# Table of lattice parameter a, density and formation energy, crystals with the cubic Laves structure

Calculated values of lattice parameter a, density and formation energy for 11 crystals with the cubic Laves structure follow. Method: PBEsol. Program: Quantum ESPRESSO.

\begin{tabular}{lrrr}
\hline
crystal & a (Å) & density (g/cm³) & formation energy (eV/atom) \\
\hline
ZrMo2 & 7.5276 & 8.8 & -0.131 \\
TiCo2 & 6.5455 & 7.9 & -0.319 \\
HfCo2 & 6.7736 & 12.7 & -0.381 \\
KBi2 & 9.4513 & 7.2 & -0.303 \\
Li2La & 8.4792 & 3.3 & 0.122 \\
TaCo2 & 6.6364 & 13.6 & -0.235 \\
HfFe2 & 6.8897 & 11.8 & -0.369 \\
Li2Mg & 7.7888 & 1.1 & -0.006 \\
HfNi2 & 6.8308 & 12.3 & -0.500 \\
NaZn2 & 7.5297 & 4.8 & 0.015 \\
ZrFe2 & 6.9295 & 8.1 & -0.310 \\
\hline
\end{tabular}

- KBi2 has the largest lattice parameter a in the table (9.4513 Å), and TiCo2 has the smallest lattice parameter a (6.5455 Å).
- A higher density mostly goes with a smaller lattice parameter a in this table.
- One case against the trend: for HfFe2 the density is 11.8 g/cm³ and the lattice parameter a is 6.8897 Å, for TiCo2 the density is 7.9 g/cm³ and the lattice parameter a is 6.5455 Å. The higher density here comes with the larger lattice parameter a.
- Averaged over the 3 crystals that contain cobalt, the lattice parameter a is 6.6518 Å. Averaged over the others, it is 7.6783 Å.